### Computed distance to the site's neighbours and density of states near the Fermi level for a set of sulfur-doped crystals

Each row of the table is one of 10 sulfur-doped crystals, with its distance to the site's neighbours and density of states near the Fermi level as obtained from r2SCAN calculations in VASP 6.6.1.

| crystal | crystal structure | defect | mean distance to neighbours (Å) | DOS within 0.4 eV of the Fermi level (states/eV per atom) |
|---|---|---|---|---|
| Zr3HfCN3 | R3m | S-doped, cell of 32 atoms | 2.5066 | 0.255 |
| CaCuP | P6_3/mmc | S-doped, cell of 24 atoms | 2.3843 | 0.295 |
| ReB2 | P6_3/mmc | S-doped, cell of 24 atoms | 2.0270 | 0.152 |
| Zr3Hf2NbN6 | P2/m | S-doped, cell of 24 atoms | 2.4902 | 0.295 |
| W2C | P-31m | S-doped, cell of 27 atoms | 2.3601 | 0.437 |
| MgCr5Se8 | F-43m | S-doped, cell of 28 atoms | 2.4481 | 0.197 |
| Re2C | P6_3/mmc | S-doped, cell of 24 atoms | 2.2709 | 0.264 |
| ZrHf3C2N2 | I4/mmm | S-doped, cell of 32 atoms | 2.4707 | 0.213 |
| TiMoP2 | Imm2 | S-doped, cell of 36 atoms | 2.4898 | 0.300 |
| YB2 | P6/mmm | S-doped, cell of 24 atoms | 2.1426 | 0.264 |

For these crystals, the distance to the site's neighbours does not follow the density of states near the Fermi level in any clear way. Of the crystals in the table, S-doped Zr3HfCN3 has the largest distance to the site's neighbours, at 2.5066 Å, and S-doped ReB2 has the smallest, at 2.0270 Å.